**Calculated substitution energy and change in volume per atom of mercury-doped crystals**

Here you will find 9 mercury-doped crystals, each with its substitution energy and change in volume per atom. None of these values are measured. They come from PET-OMat-S calculations run in UPET.

| crystal | crystal structure | defect | substitution energy (eV) | change in volume (%) |
|---|---|---|---|---|
| Al5In3P8 | Cm | Hg-doped, cell of 32 atoms | 2.1 | 1.431 |
| GaIn2Sb3 | P3m1 | Hg-doped, cell of 24 atoms | 0.6 | −0.613 |
| Zn2Al3 | Immm | Hg-doped, cell of 35 atoms | 0.5 | 1.550 |
| InAs | zinc blende | Hg-doped, cell of 32 atoms | 1.0 | −0.164 |
| AlB2P3 | Cmc2_1 | Hg-doped, cell of 72 atoms | 2.1 | 0.510 |
| InCuSe2 | I-42d | Hg-doped, cell of 32 atoms | 0.9 | −0.126 |
| KMgF3 | cubic perovskite | Hg-doped, cell of 35 atoms | 4.5 | 0.522 |
| Nb3In | Pm-3n | Hg-doped, cell of 32 atoms | 0.5 | −0.068 |
| CdSe | wurtzite | Hg-doped, cell of 36 atoms | 0.9 | 0.182 |

Sorting by change in volume per atom does not put the crystals in any recognisable order of substitution energy. The change in volume per atom ranges from −0.613 % for Hg-doped GaIn2Sb3 to 1.550 % for Hg-doped Zn2Al3. Of the crystals in the table, 3 contain aluminium. Their change in volume per atom averages 1.164 %, while the other crystals average −0.044 %. Keep in mind that the defects are neutral and that their energies refer to exchange of atoms with the pure elements.